**Elastic constant C12, lattice parameter a and minimum optical phonon frequency for a set of crystals of space group Pn-3m**

For 10 crystals of space group Pn-3m, the table gives the elastic constant C12, lattice parameter a and minimum optical phonon frequency. The calculations used MACE-MPA-0 as implemented in MACE.

<table>
<tr><th>crystal</th><th>C12 (GPa)</th><th>a (Å)</th><th>min. optical phonon at Γ (cm⁻¹)</th></tr>
<tr><td>K3LiO2</td><td>6.70</td><td>6.240</td><td>-231</td></tr>
<tr><td>Hg3P2</td><td>40.04</td><td>6.351</td><td>-32</td></tr>
<tr><td>Pd2Si3Ge</td><td>110.97</td><td>5.896</td><td>-59</td></tr>
<tr><td>Rb3LiO2</td><td>4.85</td><td>6.601</td><td>-221</td></tr>
<tr><td>Ag2O</td><td>58.58</td><td>4.834</td><td>29</td></tr>
<tr><td>Ni2Si3Ge</td><td>112.13</td><td>5.533</td><td>73</td></tr>
<tr><td>Ru2Si3Ge</td><td>167.00</td><td>5.741</td><td>-46</td></tr>
<tr><td>Na2O</td><td>34.04</td><td>5.023</td><td>-100</td></tr>
<tr><td>In2O</td><td>35.54</td><td>5.109</td><td>-91</td></tr>
<tr><td>Cu2O</td><td>107.26</td><td>4.292</td><td>57</td></tr>
</table>

- There is a tendency for the elastic constant C12 to increase with the minimum optical phonon frequency.
- Cu2O and Ru2Si3Ge go against this tendency. The minimum optical phonon frequency of Cu2O is higher (57 cm⁻¹ against -46 cm⁻¹), yet its elastic constant C12 is lower (107.26 GPa against 167.00 GPa).
- Hg3P2 and Pd2Si3Ge are also an exception. Hg3P2 has the higher minimum optical phonon frequency (-32 cm⁻¹ against -59 cm⁻¹), yet its elastic constant C12 is lower (40.04 GPa against 110.97 GPa).

In the table, imaginary phonon frequencies are given with a negative sign. Any structure with such a frequency is unstable in this form.